## Comparison of surface energy, work function and mean nearest-neighbour distance across films with (110) faces

The table below lists the surface energy, work function and mean nearest-neighbour distance of 8 films with (110) faces, as calculated with PW91 in SIESTA.

```
crystal,crystal structure,film,surface energy (J/m²),work function (eV),mean nearest-neighbour distance (Å)
Al2Pt(110),antifluorite,8.4 Å,1.4,4.285,2.5384
AgAu(110),P4/mmm,6.2 Å,1.1,4.433,2.9046
SnSb(110),P4/mmm,8.7 Å,0.4,3.864,2.9647
ZrNi(110),Cmcm,12.5 Å,2.2,2.300,2.6021
Au(110),bcc,7.0 Å,1.1,5.142,2.8611
NiW(110),P4/mmm,11.3 Å,2.9,3.924,2.5798
ScAg(110),CsCl type,9.7 Å,1.2,3.140,2.8895
Ti2CN(110),P4/mmm,6.4 Å,1.5,3.375,2.0996
```

The mean nearest-neighbour distance and the surface energy are seen to move in opposite directions in most cases, so that crystals with a larger mean nearest-neighbour distance tend to show a lower surface energy. If ZrNi(110) is compared with Al2Pt(110), the tendency is seen to be reversed. The mean nearest-neighbour distance of ZrNi(110) (2.6021 Å) is larger than that of Al2Pt(110) (2.5384 Å), whereas its surface energy (2.2 J/m²) is higher than that of Al2Pt(110) (1.4 J/m²). A second departure from the trend is seen for NiW(110) and Ti2CN(110). Here the larger mean nearest-neighbour distance is held by NiW(110), at 2.5798 Å as opposed to 2.0996 Å, whereas its surface energy of 2.9 J/m² is higher than the value of 1.5 J/m² calculated for Ti2CN(110). The surface energy ranges from 0.4 J/m² for SnSb(110) to 2.9 J/m² for NiW(110).